For 13 crystals of three elements, the minimum direct gaps below were computed with optB86b-vdW using VASP. Structures: relaxed with PBEsol before these calculations. No calculation is needed for the mean atomic mass: the formula gives it.

| crystal | minimum direct gap (eV) | mean atomic mass (u) |
|---|---|---|
| BeSO4 (I-4) | 7.2 | 17.5 |
| Mg2TiO4 (P-3m1) | 4.5 | 22.9 |
| Al3BN4 (Pm) | 4.4 | 18.5 |
| ZrSiO4 (I4_1/a) | 4.4 | 30.6 |
| Zr3HfO8 (I-42m) | 4.2 | 48.3 |
| Ge2SiN4 (Cc) | 2.6 | 32.8 |
| SnC2O6 (C222) | 2.4 | 26.5 |
| TaAgO3 (R-3c) | 1.9 | 67.4 |
| Cs2TeI6 (Fm-3m) | 1.6 | 128.3 |
| Zr3HfS8 (I-42m) | 1.0 | 59.1 |
| Zn2TeS (P-4m2) | 0.9 | 72.6 |
| LiAgS2 (Pnnm) | 0.8 | 44.7 |
| ZnCo2S4 (spinel) | 0.7 | 44.5 |

The minimum direct gap is largest for BeSO4, at 7.2 eV, and smallest for ZnCo2S4, at 0.7 eV. In most pairs of crystals, the one with the larger minimum direct gap has the lower mean atomic mass. The trend fails for TaAgO3 against ZnCo2S4. With the larger minimum direct gap (1.9 eV against 0.7 eV), TaAgO3 has the higher mean atomic mass (67.4 u against 44.5 u). The 6 crystals that contain oxygen have a mean minimum direct gap of 4.1 eV, the others one of 1.7 eV.